## The density of states near the Fermi level, shear modulus, mean nearest-neighbour distance and transverse speed of sound of crystals of space group Pm

Here are 8 crystals of space group Pm, each with its density of states near the Fermi level, shear modulus, mean nearest-neighbour distance and transverse speed of sound as calculated by PBEsol. The calculations were run in the unnamed code.

| crystal | DOS within 0.2 eV of the Fermi level (states/eV per atom) | shear modulus (GPa) | mean nearest-neighbour distance (Å) | transverse speed of sound (km/s) |
|---|---|---|---|---|
| Ta2NbCN2 | 0.23 | 172 | 2.08 | 3.79 |
| Ta2VCN2 | 0.28 | 160 | 2.05 | 3.69 |
| HfTi2MoSi4 | 0.55 | 98 | 2.48 | 3.82 |
| Ni3PtSi4 | 0.28 | 86 | 2.30 | 3.29 |
| Si7C | 0.10 | 65 | 2.13 | 5.07 |
| HfTi2NiSi4 | 0.57 | 58 | 2.42 | 3.04 |
| Zr2TiNiSi4 | 0.49 | 37 | 2.49 | 2.61 |
| SbP3 | 0.20 | 27 | 2.36 | 2.47 |

The transverse speed of sound ranges from 2.47 km/s for SbP3 up to 5.07 km/s for Si7C. There is a general tendency in the table for a higher shear modulus to go along with a higher transverse speed of sound.

Compare Ta2VCN2 and Si7C: the shear modulus is higher for Ta2VCN2 (160 GPa, against 65 GPa), while the transverse speed of sound is lower (3.69 km/s, against 5.07 km/s). On average, the transverse speed of sound is 4.18 km/s for the 3 crystals that contain carbon and 3.05 km/s for the remaining ones.

Calculations of this kind do not show whether all of these crystals can actually be made, and some of them exist only on paper.